## Computed volume per atom and density for crystals that contain fluorine

Below are 10 crystals that contain fluorine. The columns give their volume per atom and density. These values come from r2SCAN+rVV10 calculations in the unnamed code. The mean atomic mass does not come from the calculations. The formula fixes it.

| crystal | mean atomic mass (u) | volume per atom (Å³) | density (g/cm³) |
|---|---|---|---|
| Cs2TlF3 (P-6m2) | 87.87 | 24.9 | 5.86 |
| KF (P6_3/mmc) | 29.05 | 22.6 | 2.14 |
| AgHgF3 (cubic perovskite) | 73.09 | 17.4 | 6.96 |
| CaF2 (fluorite) | 26.02 | 13.3 | 3.26 |
| CdF2 (fluorite) | 50.14 | 12.9 | 6.47 |
| ZnF2 (CdCl2 type) | 34.46 | 11.3 | 5.05 |
| CuF2 (CdCl2 type) | 33.85 | 11.2 | 5.04 |
| AuBF4 (P4/mmm) | 47.30 | 9.9 | 7.92 |
| RhAsF6 (P4/mmm) | 36.48 | 9.6 | 6.34 |
| ZnBF5 (P4/mmm) | 24.45 | 8.9 | 4.56 |

The highest density belongs to AuBF4, with 7.92 g/cm³. The lowest belongs to KF, with 2.14 g/cm³. Crystals with a higher density mostly have a higher mean atomic mass as well. This is a tendency, not a strict rule.

AuBF4 and Cs2TlF3 go against this tendency. AuBF4 has the higher density, 7.92 g/cm³ against 5.86 g/cm³. Yet its mean atomic mass is lower, 47.30 u against 87.87 u. The heavier atoms of Cs2TlF3 would raise its density. The larger volume per atom lowers it more. That volume is 24.9 Å³, compared with 9.9 Å³ for AuBF4. Since density is mean atomic mass over volume per atom, Cs2TlF3 ends up less dense than AuBF4.